The table gives mean nearest-neighbour distance and band gap of 12 crystals of space group Pnma. These are calculated values, obtained with r2SCAN+rVV10 in the unnamed code. The calculations do not give the mean atomic mass. The formula fixes it.

| crystal | mean nearest-neighbour distance (Å) | mean atomic mass (u) | band gap (eV) |
|---|---|---|---|
| CO2 | 1.16 | 14.67 | 7.3 |
| MoO3 | 1.76 | 35.99 | 2.3 |
| NaMgF3 | 2.03 | 20.86 | 8.1 |
| HfO2 | 2.13 | 70.16 | 3.9 |
| NiGe | 2.32 | 65.66 | 0.0 |
| CuSbS2 | 2.32 | 62.36 | 1.0 |
| RuGe | 2.49 | 86.85 | 0.0 |
| NiSn | 2.51 | 88.70 | 0.0 |
| ZrRuP | 2.51 | 74.42 | 0.0 |
| HfPdSi | 2.56 | 104.33 | 0.0 |
| GeSe | 2.56 | 75.80 | 1.0 |
| GeTe | 2.83 | 100.11 | 0.4 |

GeTe has the largest mean nearest-neighbour distance in the table, at 2.83 Å. CO2 has the smallest, at 1.16 Å. Sorting by mean nearest-neighbour distance roughly sorts by mean atomic mass too. A larger mean nearest-neighbour distance mostly means a higher mean atomic mass. GeSe and NiSn go against this. GeSe has the larger mean nearest-neighbour distance (2.56 Å against 2.51 Å), yet its mean atomic mass is lower: 75.80 u against 88.70 u.